Mean nearest-neighbour distance and band gap of sheets that contain germanium

For 9 sheets that contain germanium we calculated the mean nearest-neighbour distance and band gap with PBEsol, using CP2K 2026.2. The results are collected in the table below.

| crystal | mean nearest-neighbour distance (Å) | band gap (eV) |
|---|---|---|
| GeBiAsSe4 | 2.73 | 0.0 |
| Ge3Bi3SbAs2Se12 | 2.75 | 0.0 |
| GeSnBi2Sb2Te8 | 3.00 | 0.2 |
| ZnGeI6 | 2.80 | 0.2 |
| GeBiSbTe4 | 2.99 | 0.3 |
| GeSnSe2S2 | 2.54 | 0.4 |
| ZnGeBr6 | 2.54 | 1.3 |
| GeSnO2 | 2.15 | 2.3 |
| ZnGeCl6 | 2.34 | 2.4 |

The mean nearest-neighbour distance spans a range from 2.15 Å for GeSnO2 up to 3.00 Å for GeSnBi2Sb2Te8. In most rows, a larger band gap is paired with a smaller mean nearest-neighbour distance. Treat this as a tendency, not a rule. When GeBiSbTe4 and GeBiAsSe4 are compared, the tendency is reversed: GeBiSbTe4 has the larger band gap, 0.3 eV against 0.0 eV, yet its mean nearest-neighbour distance is larger, 2.99 Å against 2.73 Å.